Below are the elastic constant C12, volume per atom and elastic constant C44 of 10 crystals of space group P6_3mc, obtained from MACE-MPA-0 calculations in MACE 0.3.16.

| crystal | C12 (GPa) | volume per atom (Å³) | C44 (GPa) |
|---|---|---|---|
| MoC | 362 | 11.8 | 39.9 |
| MgZn2O3 | 109 | 12.3 | 38.8 |
| CaIn2SbP | 23 | 29.2 | 21.6 |
| SrIn2SbP | 23 | 31.0 | 21.8 |
| BaIn2SbP | 24 | 33.0 | 22.7 |
| MgHgTe2 | 29 | 35.8 | 10.8 |
| CrAlMoC | 109 | 12.2 | 104.3 |
| LiZnGe | 50 | 16.7 | 13.7 |
| MgIn2SbP | 30 | 26.9 | 13.9 |
| Zn2CdO3 | 87 | 13.8 | 23.1 |

- Of the crystals listed, 4 contain indium. Their elastic constant C12 averages 25 GPa, that of the others 124 GPa.
- Ordered by volume per atom, the crystals fall roughly into the reverse order of elastic constant C12.
- Compared with CaIn2SbP, MgHgTe2 has a larger volume per atom (35.8 Å³ against 29.2 Å³) but a higher elastic constant C12 (29 GPa against 23 GPa), contrary to the trend.